### Bulk modulus and Debye temperature across crystals that contain lutetium

Below are calculated bulk modulus and Debye temperature for 14 crystals that contain lutetium. Method: SevenNet-0, program: SevenNet.

```
crystal         structure  bulk modulus (GPa)  elastic Debye temperature (K)
LuHgSn       half-Heusler                65.4                          68.52
Lu2VAsS8            I-4m2                40.6                         186.49
Lu3InS4             Pm-3m                79.1                         190.68
LuNiSb       half-Heusler               100.1                         233.71
LuScAl2Se6         P2_1/c                56.2                         240.41
La2LuY3O9            P3m1               129.3                         276.13
LaLuTa2O8             P-1               136.6                         359.94
LaLuTa2O8              C2               138.7                         364.92
LaLu5Al2O12            Cm               139.3                         385.39
LuGa3O6                Cm               140.3                         410.28
LuYO2F2               R3m               135.7                         420.53
LaLuSc2O6           P-3m1               150.7                         438.52
LuNbO4               Cmmm               171.6                         454.94
LuAl2BiO6              R3               142.8                         482.37
```

There is a rough trend. A higher Debye temperature usually comes with a higher bulk modulus. LuScAl2Se6 and Lu3InS4 go against this. LuScAl2Se6 has the higher Debye temperature of the two (240.41 K against 190.68 K), yet its bulk modulus is lower: 56.2 GPa against 79.1 GPa.

LuYO2F2 and LaLuTa2O8 (C2) are another exception: LuYO2F2 has the higher Debye temperature (420.53 K against 364.92 K), yet its bulk modulus is lower (135.7 GPa against 138.7 GPa). The highest Debye temperature belongs to LuAl2BiO6 (482.37 K), the lowest to LuHgSn (68.52 K).